# Elastic constant C11, bulk modulus, Debye temperature and shear modulus in a set of crystals that contain strontium

Using UPET 0.3.1 with PET-OMAD-S, we calculated the elastic constant C11, bulk modulus, Debye temperature and shear modulus for 11 crystals that contain strontium. The table shows what came out.

```
crystal    structure  C11 (GPa)  bulk modulus (GPa)  elastic Debye temperature (K)  shear modulus (GPa)
SrHBr         P4/nmm       70.0                35.8                          267.3                22.21
Sr3SbN         Pm-3m      114.3                50.3                          326.9                44.01
SrGa2Ag3      P6/mmm       94.3                66.7                          231.8                27.11
SrB6           Pm-3m      388.1               131.9                          866.6               116.20
SrCu2Se2      I4/mmm      117.0                62.4                          242.0                24.22
SrCu2O2     I4_1/amd      103.9                77.4                          280.6                23.68
SrCuAuGe2      I-4m2      133.1                75.5                          188.1                19.03
SrGaGeH         P3m1      120.4                49.0                          314.4                32.96
Sr2CaTe3       P-3m1       64.8                36.4                          218.6                22.29
SrGa2H2        P-3m1      118.4                45.8                          360.9                37.35
SrAs2O6        P-31m      265.8               113.6                          490.3                57.54
```

As a rule of thumb for this table, the elastic constant C11 is higher in crystals whose bulk modulus is higher. Not every pair fits. SrGa2Ag3 has a bulk modulus of 66.7 GPa and SrGa2H2 one of 45.8 GPa, so the bulk modulus of SrGa2Ag3 is higher, but the elastic constant C11 of SrGa2Ag3 is lower: 94.3 GPa, compared with 118.4 GPa for SrGa2H2. SrB6 has the highest elastic constant C11 here, 388.1 GPa, while Sr2CaTe3 has the lowest elastic constant C11, 64.8 GPa.